A computational survey of formation energy, density of states near the Fermi level, band gap and lattice parameter a in crystals of space group P3m1 that contain phosphorus

The table lists the formation energy, density of states near the Fermi level, band gap and lattice parameter a of 6 crystals of space group P3m1 that contain phosphorus, calculated at the PBE+D3 level with CP2K 2026.2.

| crystal | formation energy (eV/atom) | DOS within 0.2 eV of the Fermi level (states/eV per atom) | band gap (eV) | a (Å) |
|---|---|---|---|---|
| GaBSbP3 | 0.09 | 0.3 | 0.00 | 3.5051 |
| Ga2InSbP2 | −0.20 | 0.1 | 0.00 | 4.1152 |
| ZnGeAsP | −0.16 | 0.1 | 0.00 | 3.9303 |
| AlInSbP | −0.16 | 0.1 | 0.00 | 4.2342 |
| AlInBiP | −0.02 | 0.3 | 0.00 | 4.2675 |
| Ga3SbAsP | −0.28 | 0.0 | 0.00 | 4.1048 |

No consistent trend connects the lattice parameter a with the formation energy in the present data. Among the crystals considered, AlInBiP has the largest lattice parameter a (4.2675 Å), while GaBSbP3 has the smallest (3.5051 Å). Averaged over the 3 crystals that contain indium, the lattice parameter a is 4.2056 Å. The other crystals average 3.8467 Å.